This table holds the calculated density and volume per atom of 10 crystals of space group P2/m. The calculations were done in the unnamed code at the r2SCAN level. The column with the mean atomic mass needs no calculation, since the formula alone determines it.

| crystal | density (g/cm³) | volume per atom (Å³) | mean atomic mass (u) |
|---|---|---|---|
| BaSrCd4Sb4 | 6.07 | 31.8 | 116.16 |
| BaCaCd4Sb4 | 5.98 | 30.9 | 111.41 |
| BaMgCd4Sb4 | 6.10 | 29.9 | 109.83 |
| Pb2SeS | 7.78 | 28.0 | 131.36 |
| Mg2AlIn | 3.71 | 21.3 | 47.60 |
| InAg | 8.91 | 20.8 | 111.34 |
| Sr3Mg3N4 | 3.55 | 18.3 | 39.18 |
| LuYF6 | 5.53 | 14.2 | 47.23 |
| HfNbCN | 10.75 | 11.5 | 74.35 |
| Sc4Al2GaInN8 | 5.19 | 10.6 | 33.15 |

BaSrCd4Sb4 has the largest volume per atom of all entries (31.8 Å³), while Sc4Al2GaInN8 has the smallest (10.6 Å³). In most cases, the crystal with the higher mean atomic mass also has the larger volume per atom. This does not hold for Pb2SeS and BaCaCd4Sb4. The mean atomic mass of Pb2SeS is higher (131.36 u against 111.41 u), but its volume per atom of 28.0 Å³ is smaller than the 30.9 Å³ of BaCaCd4Sb4. Likewise, HfNbCN does not follow the tendency when set beside Sr3Mg3N4. Its mean atomic mass (74.35 u) is higher than that of Sr3Mg3N4 (39.18 u), while its volume per atom (11.5 Å³) is smaller than that of Sr3Mg3N4 (18.3 Å³). The volume per atom increases step by step through the series BaMgCd4Sb4 29.9 Å³, BaCaCd4Sb4 30.9 Å³, BaSrCd4Sb4 31.8 Å³. BaMgCd4Sb4 and InAg have nearly the same mean atomic mass (109.83 u and 111.34 u), but clearly different values of the volume per atom: 29.9 Å³ and 20.8 Å³.